Let's start with the table. It holds the work function, density of states near the Fermi level and maximum atomic spin moment of 12 films that contain iron, all computed with RPBE in SIESTA. The crystal structures were relaxed beforehand with PBEsol, and these calculations start from those structures.

```
crystal        crystal structure                    film  work function (eV)  DOS within 0.2 eV of the Fermi level (states/eV per atom)  max. spin moment of an atom (μB)
FeNiB2(010)                 Amm2                   4.3 Å               4.320                                                       0.72                             2.106
Mn2Fe3(001)                 Fmmm                   9.9 Å               4.468                                                       1.34                             2.384
AlFeCo2(110)                   –  8 Å, Al at the surface               4.442                                                       0.58                             2.707
FeNiPt2(110)                Pmmm                   8.6 Å               4.803                                                       1.03                             3.234
Fe2Co(010)                  Fmmm                   9.9 Å               4.498                                                       0.72                             2.738
Mn2FeSn(100)                Ama2                   4.2 Å               4.079                                                       0.93                             3.556
AlFe2Rh(110)                   –  8 Å, Rh at the surface               4.141                                                       0.98                             3.069
MnFePdSi(110)              F-43m                   8.2 Å               4.272                                                       0.64                             3.926
FeNi(101)                 P4/mmm                  10.1 Å               4.585                                                       0.82                             2.790
FeCo(110)                      –  8 Å, Fe at the surface               4.502                                                       0.60                             2.901
GaFeCo2(110)                   –  8 Å, Ga at the surface               4.360                                                       0.54                             2.735
FeRh(110)              CsCl type                  10.5 Å               4.457                                                       0.79                             3.270
```

The density of states near the Fermi level spans from 0.54 states/eV per atom for GaFeCo2(110) up to 1.34 states/eV per atom for Mn2Fe3(001). In this table there is no clear connection between the density of states near the Fermi level and the maximum atomic spin moment.